Calculated maximum atomic spin moment, gap between filled and empty levels and distance to the site's neighbours of point defects in crystals that contain oxygen

Listed below are 15 point defects in crystals that contain oxygen together with their maximum atomic spin moment, gap between filled and empty levels and distance to the site's neighbours. These values were obtained from calculations with r2SCAN+rVV10 performed in the unnamed code.

| crystal | crystal structure | defect | max. spin moment of an atom (μB) | gap between filled and empty levels (eV) | mean distance to neighbours (Å) |
|---|---|---|---|---|---|
| PbO2 | Pa-3 | In-doped, cell of 24 atoms | 0.1 | 0.0 | 2.181 |
| TiZnO3 | R3c | In-doped, cell of 40 atoms | 0.1 | 0.0 | 2.166 |
| ScAlGaInO6 | R3 | Cd-doped, cell of 40 atoms | 0.1 | 0.0 | 2.203 |
| AlPO4 | I-4 | Ge-doped, cell of 30 atoms | 0.2 | 0.8 | 1.921 |
| YGaO3 | P6_3cm | Cd-doped, cell of 30 atoms | 0.2 | 0.4 | 2.176 |
| Y2O3 | Ia-3 | Pb-doped, cell of 40 atoms | 0.2 | 0.3 | 2.364 |
| AlBO3 | R-3c | Si-doped, cell of 40 atoms | 0.3 | 0.9 | 1.986 |
| ZrO2 | I4_1/amd | P-doped, cell of 30 atoms | 0.4 | 1.2 | 2.525 |
| PdN2O6 | P2_1/c | Ge-doped, cell of 36 atoms | 0.5 | 0.5 | 1.697 |
| LuScAl2O6 | P-3m1 | N-doped, cell of 30 atoms | 0.5 | 0.0 | 1.866 |
| BaNiO2 | Cmcm | 6.25% Al | 0.5 | 0.0 | 1.847 |
| Te6Br2O11 | Cmcm | S-doped, cell of 38 atoms | 0.7 | 0.6 | 3.507 |
| CuSiO3 | Pmma | 8.33% Al | 0.7 | 0.0 | 1.763 |
| Ni2SiO4 | spinel | As-doped, cell of 56 atoms | 1.7 | 0.7 | 1.830 |
| NiO | rock salt | Br-doped, cell of 32 atoms | 1.7 | 0.0 | 2.309 |

No clear relation between the gap between filled and empty levels and the maximum atomic spin moment was evident in this table.